**Crystals that contain germanium: density and density of states near the Fermi level**

We start from a table of 11 crystals that contain germanium. For each one it gives the density and density of states near the Fermi level, as calculated with rSCAN in VASP 6.6.1.

| crystal | structure | density (g/cm³) | DOS within 0.2 eV of the Fermi level (states/eV per atom) |
|---|---|---|---|
| CaGeCO | P3m1 | 3.4 | 0.9 |
| SiGe | Iba2 | 4.3 | 0.1 |
| GeSn | Pmna | 5.5 | 0.1 |
| CaAgGe | P-62m | 5.7 | 0.5 |
| SiGe2Pb | P-4m2 | 6.0 | 0.1 |
| GeSn | rock salt | 6.7 | 0.5 |
| CoNiSiGe | Pmmm | 7.9 | 0.5 |
| PdPtGe2 | Pmc2_1 | 11.4 | 0.3 |
| Pd3Pt3Si2Ge | Amm2 | 12.9 | 0.2 |
| Pt4SiGe3 | Pm | 13.2 | 0.2 |
| PtWGe | P-62m | 16.3 | 0.6 |

In this set, no crystal has a density above that of PtWGe (16.3 g/cm³), and none has one below that of CaGeCO (3.4 g/cm³). Knowing the density of states near the Fermi level of a crystal here tells us little about its density. The 4 crystals that contain platinum have a mean density of 13.4 g/cm³. The others have a mean of 5.6 g/cm³.